This table holds the maximum atomic spin moment and distance to the site's neighbours of 8 point defects in crystals that contain silver, calculated with PBE in VASP 6.6.1.

```
crystal     crystal structure                                                               defect  max. spin moment of an atom (μB)  mean distance to neighbours (Å)
EuAg4Sb2                 R-3m                                                               25% Au                             6.573                             2.92
Ag                        fcc                                           Co-doped, cell of 27 atoms                             1.715                             2.88
Ni4CuAgSn2               R-3m                   6.25% Co, +1.6% biaxial strain in the (0001) plane                             0.641                             2.81
AlAgRhRu                F-43m                                           Fe-doped, cell of 32 atoms                             2.885                             2.68
K2AgBi                   Cmcm                                                               25% Ge                             0.225                             2.58
Na3Ag2F5                 Immm                                                                10% O                             0.266                             2.33
CuAgS                    Cmcm  Co-doped, +1.5% biaxial strain in the (001) plane, cell of 24 atoms                             1.694                             2.31
La3AgSiS7                P6_3                                                              7.14% P                             0.264                             2.18
```

The distance to the site's neighbours ranges from 2.18 Å for La3AgSiS7 with 7.14% P to 2.92 Å for EuAg4Sb2 with 25% Au. As a rule in this table, a larger distance to the site's neighbours goes together with a larger maximum atomic spin moment. One pair that does not fit is K2AgBi with 25% Ge (distance to the site's neighbours 2.58 Å, maximum atomic spin moment 0.225 μB) and Co-doped CuAgS (distance to the site's neighbours 2.31 Å, maximum atomic spin moment 1.694 μB). The distance to the site's neighbours of K2AgBi with 25% Ge is larger, and still its maximum atomic spin moment is smaller.